What follows is a table of 8 crystals that contain ruthenium together with their Fermi velocity and density of states near the Fermi level. The values are not measured but calculated, using PBE as implemented in CP2K 2026.2. Before these calculations were made, the structures had been relaxed with a different method, r2SCAN. Of the quantities in the table, only the mean atomic mass is not a calculated result, being given by the formula of each crystal.

```
crystal,structure,mean Fermi velocity (×10⁵ m/s),DOS within 0.2 eV of the Fermi level (states/eV per atom),mean atomic mass (u)
TiIrRuW,P4mm,2.848,0.96,131.25
TiAgRuW,P4mm,3.426,0.56,110.16
AlRhRuW,P4mm,5.210,0.60,103.70
TaAlRhRu,P4mm,4.376,0.59,102.98
TiCuRuW,P4mm,3.768,0.46,99.08
AlRhRuMo,P4mm,4.863,0.65,81.73
NbAlRhRu,P4mm,4.129,0.64,80.97
AlCu2Ru,Heusler,3.802,0.62,63.79
```

In this table the mean atomic mass does not follow the density of states near the Fermi level in any evident manner. Of the crystals listed, TiIrRuW has the highest density of states near the Fermi level, 0.96 states/eV per atom, and TiCuRuW the lowest, at 0.46 states/eV per atom.